**Table of band gaps for crystals of three elements**

Calculated values of band gaps are tabulated for 9 crystals of three elements. The method is MS2 and the program VASP. All structures were first relaxed using r2SCAN. The mean atomic mass needs no calculation beyond the formula itself.

| crystal | band gap (eV) | mean atomic mass (u) |
|---|---|---|
| ZrGeO4 (I4_1/a) | 4.326 | 38.0 |
| WSnO5 (C2) | 2.495 | 54.6 |
| InNO4 (P3_121) | 2.209 | 32.1 |
| Au3PS3 (R3c) | 1.983 | 102.6 |
| LiBiI4 (Imma) | 1.885 | 120.6 |
| Rb2TeI6 (Fm-3m) | 1.437 | 117.8 |
| Y3GaC (Pm-3m) | 0.000 | 69.7 |
| Ag6AuPd (P4/mmm) | 0.000 | 118.8 |
| CoAu3Sn4 (P2/m) | 0.000 | 140.6 |

Where the band gap is larger, the mean atomic mass is mostly lower. LiBiI4 and Y3GaC go against this: LiBiI4 has the larger band gap (1.885 eV against 0.000 eV), yet its mean atomic mass is higher (120.6 u against 69.7 u). For the 3 crystals that contain oxygen, the mean band gap is 3.010 eV. The remaining crystals give 0.884 eV.